**Electron affinity and minimum direct gap for films with (110) faces that contain oxygen**

The table lists the electron affinity and minimum direct gap of 12 films with (110) faces that contain oxygen, calculated with HSE06@PBE in GPAW. The crystal structures were relaxed beforehand with r2SCAN.

```
crystal	crystal structure	film	electron affinity (eV)	minimum direct gap (eV)
Ag4WO4(110)	I4/mmm	9.9 Å	3.97	1.1
TaRhO4(110)	I4_1md	7.1 Å	5.50	2.1
SnO2(110)	rutile	10.1 Å	6.31	2.3
ZnO(110)	zinc blende	8.1 Å	4.51	2.9
Zn3SO2(110)	Cmc2_1	10.2 Å	4.36	3.2
BSbO4(110)	I4_1/amd	4.4 Å	6.15	3.2
SiO2(110)	C222_1	13.1 Å	4.18	4.0
Nb2O5(110)	C2/m	11.0 Å	3.56	4.5
SnSiO4(110)	C222_1	5.1 Å	5.04	4.7
YAsO4(110)	I4_1/amd	5.0 Å	3.38	5.5
ZrSiO4(110)	I4_1/amd	7.0 Å	2.83	6.2
BaWO4(110)	I4_1/amd	5.7 Å	2.02	6.2
```

The largest electron affinity belongs to SnO2(110) (6.31 eV), the smallest electron affinity to BaWO4(110) (2.02 eV). Crystals with a larger minimum direct gap mostly have a smaller electron affinity. BSbO4(110) is an exception: its minimum direct gap is larger than that of Ag4WO4(110) (3.2 eV against 1.1 eV), yet its electron affinity is larger (6.15 eV against 3.97 eV).